Below are the bulk modulus and maximum zone-centre phonon frequency without LO shift of 9 crystals of three elements. All values were calculated with PBEsol using the unnamed plane-wave code.

| crystal | structure | bulk modulus (GPa) | max. phonon at Γ, no LO shift (cm⁻¹) |
|---|---|---|---|
| InPO4 | I4_1/amd | 147.9 | 1029.71 |
| Sc2HfN3 | P-3m1 | 233.4 | 561.68 |
| In3AsP2 | I-4m2 | 62.6 | 315.22 |
| MgZnSe2 | R3m | 55.0 | 322.69 |
| BaTiO3 | R3m | 122.8 | 517.27 |
| GaIn5Sb6 | P3m1 | 43.1 | 198.27 |
| Al3Ni2Rh | P4/mmm | 185.1 | 376.54 |
| GaIn6P7 | R3 | 69.0 | 346.74 |
| Al4AsP3 | R3m | 83.0 | 454.26 |

As a rough rule here, the higher the maximum zone-centre phonon frequency without LO shift, the higher the bulk modulus. A case that breaks the pattern is BaTiO3 next to Al3Ni2Rh. Its maximum zone-centre phonon frequency without LO shift is higher, 517.27 cm⁻¹ compared with 376.54 cm⁻¹, and still its bulk modulus is lower, 122.8 GPa compared with 185.1 GPa. The bulk modulus is highest for Sc2HfN3 and lowest for GaIn5Sb6, with values of 233.4 GPa and 43.1 GPa.